The table lists the distance to the site's neighbours and change in volume per atom of 10 niobium-doped crystals, calculated with GFN1-xTB in tblite.

\begin{tabular}{lrrrr}
\hline
crystal & crystal structure & defect & mean distance to neighbours (Å) & change in volume (\%) \\
\hline
WSe2 & P6\_3/mmc & Nb-doped, cell of 24 atoms & 2.5217 & -1.396 \\
Ti2CN & P4/mmm & Nb-doped, cell of 32 atoms & 2.1812 & -3.392 \\
W & bcc & Nb-doped, cell of 32 atoms & 2.7919 & -0.855 \\
VC & rock salt & Nb-doped, cell of 32 atoms & 2.1239 & -1.869 \\
TiMoS4 & P-6m2 & Nb-doped, cell of 24 atoms & 2.4377 & -2.561 \\
MoS2 & P6\_3/mmc & Nb-doped, cell of 24 atoms & 2.4327 & -2.054 \\
W3SeS5 & Cm & Nb-doped, cell of 27 atoms & 2.4439 & -1.079 \\
WMoS4 & P-6m2 & Nb-doped, +2\% biaxial strain in the (0001) plane, cell of 24 atoms & 2.4267 & -0.632 \\
TaSi3C4 & P3m1 & Nb-doped, cell of 32 atoms & 2.1994 & -0.042 \\
TiC & rock salt & Nb-doped, cell of 54 atoms & 2.1674 & -1.901 \\
\hline
\end{tabular}

We found no systematic connection between the distance to the site's neighbours and the change in volume per atom here.